## Crystals that contain manganese: formation energy, degree of spin polarisation near the Fermi level and net spin moment per atom

The table below lists 7 crystals that contain manganese with their formation energy, degree of spin polarisation near the Fermi level and net spin moment per atom. All values were calculated with vdW-DF-cx in VASP.

```
crystal     structure  formation energy (eV/atom)  degree of spin polarisation (%)  net moment per atom (μB)
MnCoRuSi        F-43m                      -0.389                             98.2                      1.00
MnAl2        fluorite                       0.136                             38.1                      0.89
MnFeCoNi         Pmmm                       0.043                             37.7                      1.03
MnNiPtRu         Pmmm                      -0.060                             31.8                      0.69
MnCo3Ni3Pt      P-4m2                       0.002                             20.9                      1.14
MnCo             Cmmm                       0.144                              5.5                      1.61
Mn2GaNiN       P4/mmm                      -0.362                              1.6                      0.63
```

We do not see any clear link between degree of spin polarisation near the Fermi level and formation energy for these crystals. These results say nothing about whether each crystal can be made. A few of them exist only on paper.